### Films that contain tin: computed work function, surface energy and mean nearest-neighbour distance

The table lists work function, surface energy and mean nearest-neighbour distance for 8 films that contain tin, calculated at the r2SCAN level with the unnamed plane-wave code.

| crystal | crystal structure | film | work function (eV) | surface energy (J/m²) | mean nearest-neighbour distance (Å) |
|---|---|---|---|---|---|
| Mg3Sn(0001) | P6_3/mmc | 10.3 Å | 3.666 | 0.517 | 3.101 |
| AuSn4(010) | Ccce | 5.9 Å | 3.795 | 0.370 | 2.829 |
| InSn(010) | Cmme | 6.9 Å | 4.023 | 0.403 | 3.178 |
| CuSn(10-10) | NiAs type | 7.1 Å | 4.307 | 0.893 | 2.530 |
| CoSn2(101) | I4/mcm | 8.2 Å | 4.375 | 0.772 | 2.586 |
| AuSnSb(001) | P2_13 | 13.3 Å | 4.421 | 0.418 | 2.690 |
| Si3SnC2(11-20) | P3m1 | 3.5 Å | 4.473 | 0.697 | 1.900 |
| Cu2AgSn(001) | Cmcm | 6.6 Å | 4.560 | 0.939 | 2.682 |

- Among these crystals, the highest surface energy belongs to Cu2AgSn(001) and the lowest surface energy to AuSn4(010).
- Crystals with a higher surface energy mostly have a smaller mean nearest-neighbour distance, though not without exception.
- Cu2AgSn(001) and Si3SnC2(11-20) go against this tendency: Cu2AgSn(001) has the higher surface energy (0.939 J/m² against 0.697 J/m²), yet its mean nearest-neighbour distance is larger (2.682 Å against 1.900 Å).